## Films with (10-11) faces: work function and density of states near the Fermi level

The work function and density of states near the Fermi level given here for 11 films with (10-11) faces are computed values. They come from r2SCAN calculations carried out with the unnamed code. The geometries used here come from an earlier relaxation with PBE.

<table>
<tr><th>crystal</th><th>crystal structure</th><th>film</th><th>work function (eV)</th><th>DOS within 0.2 eV of the Fermi level (states/eV per atom)</th></tr>
<tr><td>Zr(10-11)</td><td>hcp</td><td>14.8 Å</td><td>3.84</td><td>1.21</td></tr>
<tr><td>Co6MoSi6(10-11)</td><td>P6/mmm</td><td>3.7 Å</td><td>4.83</td><td>0.98</td></tr>
<tr><td>NiPd(10-11)</td><td>R-3m</td><td>7.0 Å</td><td>4.76</td><td>0.90</td></tr>
<tr><td>Ni4Pd(10-11)</td><td>R-3m</td><td>4.5 Å</td><td>4.81</td><td>0.85</td></tr>
<tr><td>TiCo6Ge6(10-11)</td><td>P6/mmm</td><td>7.6 Å</td><td>4.94</td><td>0.71</td></tr>
<tr><td>ZrCo6Ge6(10-11)</td><td>P6/mmm</td><td>11.5 Å</td><td>4.88</td><td>0.60</td></tr>
<tr><td>Pt3Te4(10-11)</td><td>R-3m</td><td>10.4 Å</td><td>4.98</td><td>0.49</td></tr>
<tr><td>FeCu4(10-11)</td><td>R-3m</td><td>8.8 Å</td><td>4.47</td><td>0.45</td></tr>
<tr><td>Ga3Ge2(10-11)</td><td>R-3m</td><td>7.9 Å</td><td>4.24</td><td>0.38</td></tr>
<tr><td>CuAu4(10-11)</td><td>R-3m</td><td>7.6 Å</td><td>5.07</td><td>0.31</td></tr>
<tr><td>Sn4As3(10-11)</td><td>R-3m</td><td>7.2 Å</td><td>4.46</td><td>0.27</td></tr>
</table>

Knowing the density of states near the Fermi level of a crystal in this table does not help predict its work function. The density of states near the Fermi level of Zr(10-11) is the highest in this set, at 1.21 states/eV per atom. At the other end, Sn4As3(10-11) has a density of states near the Fermi level of 0.27 states/eV per atom.